## Computed minimum optical phonon frequency and bulk modulus for crystals of space group R-3m that contain bismuth

We calculated the minimum optical phonon frequency and bulk modulus of 13 crystals of space group R-3m that contain bismuth with PET-OMat-S, using UPET 0.3.1, and collected the results in this table.

| crystal | min. optical phonon at Γ (cm⁻¹) | bulk modulus (GPa) |
|---|---|---|
| RbBiSe2 | 50 | 31 |
| InBiTe2 | 39 | 25 |
| Sn6BiAs3 | 23 | 34 |
| Y2BiSb | 96 | 53 |
| Sn5Bi | 37 | 34 |
| GaFe3Bi | 66 | 87 |
| SrZrBi2 | 81 | 46 |
| TlBiTe2 | 34 | 27 |
| La2BiSb | 83 | 48 |
| LaGe2BiO6 | 63 | 62 |
| Bi2TeSe | 58 | 47 |
| Bi | 79 | 28 |
| Cs4NbBiCl12 | -32 | 5 |

- On the whole, a higher minimum optical phonon frequency goes along with a higher bulk modulus in this table.
- Not every pair fits. The minimum optical phonon frequency of InBiTe2 is higher than that of Sn6BiAs3 (39 cm⁻¹ against 23 cm⁻¹), and still the bulk modulus of InBiTe2 is lower (25 GPa against 34 GPa).
- SrZrBi2 and LaGe2BiO6 also go against the trend. SrZrBi2 has the higher minimum optical phonon frequency (81 cm⁻¹ against 63 cm⁻¹), yet its bulk modulus is lower (46 GPa against 62 GPa).

Some frequencies below are listed as negative. These are imaginary frequencies, and they mean the structure isn't stable as given here.